Table of maximum zone-centre phonon frequency without LO shift, transverse speed of sound and mean nearest-neighbour distance for crystals of space group Amm2

This page collects the calculated maximum zone-centre phonon frequency without LO shift, transverse speed of sound and mean nearest-neighbour distance of 16 crystals of space group Amm2, obtained with PET-OMat-S in UPET 0.3.1.

| crystal | max. phonon at Γ, no LO shift (cm⁻¹) | transverse speed of sound (km/s) | mean nearest-neighbour distance (Å) |
|---|---|---|---|
| La2AuPt | 124 | 1.33 | 3.078 |
| CuAg3Au2Sn2 | 151 | 1.00 | 2.868 |
| GdYGe2 | 192 | 2.60 | 2.850 |
| Ca2GeSn | 192 | 2.38 | 2.974 |
| RhRu11 | 259 | 3.78 | 2.650 |
| Co9Rh | 260 | 3.08 | 2.472 |
| Ti3CoPd2Ge3 | 277 | 2.86 | 2.488 |
| TaCo4Ni2Mo | 282 | 3.15 | 2.494 |
| ZrTiNiSi3 | 395 | 3.45 | 2.551 |
| TaNb5C6 | 620 | 3.17 | 2.277 |
| TaNb2CN2 | 631 | 4.44 | 2.243 |
| Nb2CrWN4 | 649 | 4.30 | 2.166 |
| Ta2WMoC4 | 659 | 3.79 | 2.204 |
| VW2CN2 | 677 | 4.01 | 2.155 |
| Nb3CN2 | 700 | 4.47 | 2.114 |
| YVPb2O6 | 821 | 1.72 | 2.006 |

YVPb2O6 has the highest maximum zone-centre phonon frequency without LO shift in the table, 821 cm⁻¹, and La2AuPt the lowest maximum zone-centre phonon frequency without LO shift, 124 cm⁻¹. Where the maximum zone-centre phonon frequency without LO shift is higher, the mean nearest-neighbour distance is usually smaller. Not all crystals follow this. ZrTiNiSi3 has a higher maximum zone-centre phonon frequency without LO shift than Co9Rh (395 cm⁻¹ against 260 cm⁻¹) but a larger mean nearest-neighbour distance (2.551 Å against 2.472 Å).